Surface energy and mean nearest-neighbour distance in films that contain copper

For 11 films that contain copper, the table gives the surface energy and mean nearest-neighbour distance as calculated with PBEsol in GPAW.

```
crystal          crystal structure    film  surface energy (J/m²)  mean nearest-neighbour distance (Å)
CuCl(110)              zinc blende  13.1 Å                  −0.06                                 2.24
CuBr(110)              zinc blende  11.9 Å                  −0.03                                 2.38
CuAgBrCl(11-20)               P3m1   4.0 Å                   0.12                                 2.30
CuBiS2(010)                   Pnma   3.9 Å                   0.29                                 2.28
Cu2GeSe3(010)                 Imm2   5.8 Å                   0.37                                 2.33
ZnCuTe2(11-20)                P3m1   6.2 Å                   0.44                                 2.52
CuAg2Sn(100)                Pmn2_1   9.2 Å                   0.81                                 2.77
Mg2Cu2SnSb(100)             Pmn2_1   6.5 Å                   1.00                                 2.61
AlCu2Au(110)                  Pmmm   4.4 Å                   1.12                                 2.59
CuAu(100)                     Pmmn   7.0 Å                   1.48                                 2.55
MgAl2Cu(001)                  Cmcm  10.6 Å                   1.58                                 2.53
```

We find the largest mean nearest-neighbour distance for CuAg2Sn(100), at 2.77 Å, and the smallest mean nearest-neighbour distance for CuCl(110), at 2.24 Å. Crystals with a higher surface energy mostly have a larger mean nearest-neighbour distance as well.

Compare MgAl2Cu(001) and CuAg2Sn(100). The surface energy of MgAl2Cu(001) is higher, 1.58 J/m² against 0.81 J/m², but its mean nearest-neighbour distance is smaller: 2.53 Å against 2.77 Å. Compare also CuBiS2(010) and CuBr(110): the surface energy is 0.29 J/m² for CuBiS2(010) and −0.03 J/m² for CuBr(110), so CuBiS2(010) has the higher surface energy. The mean nearest-neighbour distance, however, is smaller for CuBiS2(010) (2.28 Å) than for CuBr(110) (2.38 Å).